## Crystals with the zinc-blende structure: density, longitudinal speed of sound, lattice parameter a and Young's modulus

This table collects the calculated density, longitudinal speed of sound, lattice parameter a and Young's modulus of 10 crystals with the zinc-blende structure. All values come from PET-OMat-S calculations carried out in UPET.

```
crystal  density (g/cm³)  longitudinal speed of sound (km/s)  a (Å)  Young's modulus (GPa)
SiC                  3.2                              12.007  4.376                 430.28
SnC                  6.6                               5.968  5.082                 211.13
FeN                  6.2                               7.320  4.225                 158.14
NbC                  6.1                               6.597  4.862                 144.30
InN                  6.6                               5.400  5.051                 143.85
TiC                  3.7                               7.778  4.736                 136.79
InP                  4.6                               4.656  5.959                  78.45
GaSb                 5.3                               4.028  6.216                  74.00
ZnSe                 5.1                               4.273  5.740                  71.30
MgS                  2.0                               6.340  5.696                  52.58
```

The lattice parameters a and Young's moduli broadly run in opposite directions: crystals with a larger lattice parameter a mostly show a lower Young's modulus. One departure from the tendency involves SnC and TiC. Although SnC has the larger lattice parameter a of the two, at 5.082 Å against 4.736 Å, its Young's modulus of 211.13 GPa is higher than the 136.79 GPa of TiC. At 430.28 GPa, the Young's modulus of SiC is the highest in the table. The Young's modulus of MgS, at 52.58 GPa, is the lowest.